# Calculated maximum shift of a host atom and outward shift of the neighbours of point defects in crystals that contain selenium

We ran PBEsol calculations in VASP 6.6.1 for 14 point defects in crystals that contain selenium and report their maximum shift of a host atom and outward shift of the neighbours in the following table.

```
crystal     crystal structure                                                                  defect  max. shift of a host atom (Å)  mean outward shift of neighbours (Å)
ScSe                NiAs type                                            Se vacancy, cell of 35 atoms                           0.03                                 −0.02
Cd3Se2S                 P-3m1                                      Se-on-S antisite, cell of 24 atoms                           0.05                                  0.05
CuRh2Se4               spinel                                     Cu-on-Rh antisite, cell of 28 atoms                           0.09                                  0.02
Pb4TeSe3                 R-3m                                     Se-on-Te antisite, cell of 32 atoms                           0.09                                 −0.09
Pb5Se3S2                 C2/m                       Pb-on-Se antisite (site 1 of 2), cell of 30 atoms                           0.11                                  0.06
MnSe                     R-3m                                            Mn vacancy, cell of 27 atoms                           0.11                                  0.07
Mg3Zn4SeS6                 Cm                              Mg vacancy (site 2 of 3), cell of 27 atoms                           0.11                                 −0.07
Cd4TeSeS2                  Pm                                     Se-on-Te antisite, cell of 32 atoms                           0.14                                 −0.13
Pb2SeS                 P4/nmm                                     Pb-on-Se antisite, cell of 32 atoms                           0.14                                  0.07
TiSeS                       –                                     Ti vacancy, sheet, cell of 35 atoms                           0.27                                  0.09
Lu2CdSe4               spinel                                            Lu vacancy, cell of 27 atoms                           0.27                                 −0.02
MgZnSe2                  P3m1  Zn vacancy, −0.8% biaxial strain in the (0001) plane, cell of 35 atoms                           0.31                                 −0.06
BiSeCl                   Pnma                                            Se vacancy, cell of 23 atoms                           0.38                                 −0.16
SnSeS                    Imma                                     Sn-on-Se antisite, cell of 24 atoms                           0.50                                  0.01
```

No clear tendency links the maximum shift of a host atom to the outward shift of the neighbours in this table.